## Calculated density and mean nearest-neighbour distance of crystals of three elements

Calculations with PET-MAD-S 1.6 in UPET 0.3.1 yield the density and mean nearest-neighbour distance of 13 crystals of three elements, which the table collects. The mean atomic mass requires no calculation of the crystal. It follows from the formula alone.

```
crystal          density (g/cm³)  mean atomic mass (u)  mean nearest-neighbour distance (Å)
Na5LiS6 (Amm2)               2.0                  26.2                               2.4733
ScAl3N4 (P-43m)              3.3                  22.7                               1.9344
Sc3SnB (Pm-3m)               4.4                  52.9                               2.5148
La2NCl3 (Ibam)               4.5                  66.4                               2.6538
TiSnO4 (I-4m2)               5.1                  38.4                               1.9874
AlGa5Sb6 (C222)              5.3                  92.2                               2.6602
Ga3AlN4 (Cm)                 5.4                  36.5                               1.9215
BaCdF4 (R-3m)                5.6                  54.3                               2.3794
AlCo3C (Pm-3m)               7.1                  43.2                               1.9967
BiSbTe3 (R3m)                7.3                 142.7                               3.1600
VWGe4 (C2/m)                 9.9                  87.6                               2.6571
NbWC2 (Pmm2)                11.2                  75.2                               2.2113
TiNbIr4 (F-43m)             15.8                 151.6                               2.7152
```

Crystals with a higher mean atomic mass tend to have a higher density as well, though not without exception. Compare Sc3SnB and Ga3AlN4: the first has the higher mean atomic mass, 52.9 u against 36.5 u, but its density is lower, 4.4 g/cm³ against 5.4 g/cm³.

The volume per atom of Sc3SnB is 20.0 Å³, while that of Ga3AlN4 is 11.1 Å³. This difference outweighs the heavier atoms of Sc3SnB and makes it the less dense crystal. With 15.8 g/cm³, TiNbIr4 has the highest density of all, while the density of Na5LiS6, 2.0 g/cm³, is the lowest in the table.